**Table of maximum atomic spin moments for crystals of two elements**

This page collects 8 crystals of two elements together with their maximum atomic spin moments, which we calculated with WC using FLEUR MaX-R8.1. Before these calculations, all structures were relaxed with PBEsol. The mean atomic mass in the table was not calculated but simply worked out from each formula.

| crystal | structure | max. spin moment of an atom (μB) | mean atomic mass (u) |
|---|---|---|---|
| EuPb3 | P4/mmm | 6.75 | 193.39 |
| MnPt7 | Cmmm | 3.63 | 177.56 |
| FePt3 | Cu3Au type | 3.20 | 160.27 |
| NdGa3 | Cu3Au type | 3.19 | 88.35 |
| Ni3Pd | C2/m | 0.75 | 70.62 |
| Co5Ru | Amm2 | 1.69 | 65.96 |
| ScCo2 | cubic Laves | 0.61 | 54.27 |
| MoO2 | P4_2/mnm | 1.35 | 42.65 |

- Crystals with a larger maximum atomic spin moment mostly have a higher mean atomic mass as well, although the trend is not strict.
- One exception to this is Co5Ru, which has a larger maximum atomic spin moment than Ni3Pd (1.69 μB against 0.75 μB), yet its mean atomic mass of 65.96 u is lower than the 70.62 u of Ni3Pd.
- FePt3 and NdGa3 match closely in maximum atomic spin moment (3.20 μB versus 3.19 μB) but are well apart in mean atomic mass, where FePt3 has 160.27 u and NdGa3 has 88.35 u.
- The maximum atomic spin moment ranges from 0.61 μB for ScCo2 up to 6.75 μB for EuPb3.